# Crystals of space group Pm that contain sulfur compared by transverse speed of sound, shear modulus and volume per atom

For 21 crystals of space group Pm that contain sulfur, the transverse speed of sound, shear modulus and volume per atom were calculated with PET-OMAD-S in UPET 0.3.1. The results are listed in the table below.

| crystal | transverse speed of sound (km/s) | shear modulus (GPa) | volume per atom (Å³) |
|---|---|---|---|
| TaNbSbPS2 | 2.66 | 51.36 | 18.7 |
| Cu3PS4 | 2.43 | 25.13 | 17.0 |
| Li4Cd2GeSnS8 | 2.16 | 15.71 | 21.6 |
| LaLu4Sc3S12 | 2.13 | 24.07 | 21.3 |
| Zn5Hg3S8 | 2.06 | 24.46 | 21.3 |
| Ge6Te2Se3S | 2.04 | 24.15 | 22.9 |
| Mg2Zn2Te3S | 1.97 | 17.16 | 27.9 |
| Cu4Bi3SbS8 | 1.96 | 24.02 | 20.9 |
| Mg6Te3Se2S | 1.95 | 13.14 | 28.8 |
| GaInSeS | 1.93 | 20.21 | 22.6 |
| Zn3HgTeSe2S | 1.89 | 21.59 | 24.4 |
| Pb6Te2Se3S | 1.66 | 22.92 | 29.6 |
| Cd2Pb6Se5S3 | 1.63 | 21.02 | 25.8 |
| Zn2Pb6Se5S3 | 1.61 | 18.89 | 26.4 |
| Mg3Cd5Hg2Se8S2 | 1.60 | 13.75 | 26.9 |
| Cd6Te3Se2S | 1.58 | 14.14 | 30.4 |
| Cd10Te8SeS | 1.58 | 14.30 | 32.6 |
| Zn2Pb2Te3S | 1.57 | 16.83 | 29.1 |
| Cd3HgTe3S | 1.45 | 13.12 | 31.8 |
| Hg2Pb6Se5S3 | 1.41 | 16.34 | 27.1 |
| Cd2Pb2TeSe2S | 1.38 | 14.51 | 26.0 |

The transverse speed of sound is highest for TaNbSbPS2 (2.66 km/s) and lowest for Cd2Pb2TeSe2S (1.38 km/s). Crystals with a larger volume per atom tend to have a lower transverse speed of sound. Compare Pb6Te2Se3S (volume per atom 29.6 Å³, transverse speed of sound 1.66 km/s) with Cd2Pb2TeSe2S (volume per atom 26.0 Å³, transverse speed of sound 1.38 km/s). The volume per atom is larger for Pb6Te2Se3S, but the transverse speed of sound is higher, contrary to the tendency. Among the 6 crystals that contain lead, the transverse speed of sound averages 1.54 km/s, and among the others it averages 1.96 km/s.